This page gives calculated mean nearest-neighbour distances for 13 crystals of three elements. The calculations were done in the unnamed code at the r2SCAN level. The mean atomic mass in the table comes straight from the formula, not from the calculations.

```
crystal,structure,mean nearest-neighbour distance (Å),mean atomic mass (u)
AlCuO2,P6_3/mmc,1.8716,30.6
NaLi3F4,Pm-3m,2.1021,15.0
Mg4Zn3O7,R-3m,2.1117,29.0
V3W4N7,P3m1,2.1212,70.4
Ti2NiS4,C2/m,2.3725,40.4
NiPtGe2,Pmc2_1,2.3975,99.8
Pt8Si7Ge,Pm,2.4203,114.4
MgZn7Si4,P-43m,2.5366,49.5
SrPbO2,P4/mmm,2.5815,81.7
K2PdBr4,P4/mmm,2.7291,72.0
NiPdSn4,P4/mmm,2.7305,106.7
Lu2SeS,P4/mmm,2.7442,115.2
AgAsSe2,R-3m,2.7534,85.2
```

On the whole, the mean nearest-neighbour distance and the mean atomic mass go up together: a larger mean nearest-neighbour distance tends to come with a higher mean atomic mass. K2PdBr4 and NiPtGe2 go the other way. Although the mean nearest-neighbour distance of K2PdBr4 (2.7291 Å) is larger than that of NiPtGe2 (2.3975 Å), the mean atomic mass of K2PdBr4 (72.0 u) is lower than that of NiPtGe2 (99.8 u). Likewise, AgAsSe2 has the larger mean nearest-neighbour distance when set against Pt8Si7Ge (2.7534 Å and 2.4203 Å), yet its mean atomic mass is lower, with 85.2 u for AgAsSe2 and 114.4 u for Pt8Si7Ge. The mean nearest-neighbour distance ranges from 1.8716 Å for AlCuO2 up to 2.7534 Å for AgAsSe2. The mean nearest-neighbour distance hardly differs between Ti2NiS4 (2.3725 Å) and NiPtGe2 (2.3975 Å). The mean atomic mass does, though: 40.4 u for Ti2NiS4, 99.8 u for NiPtGe2.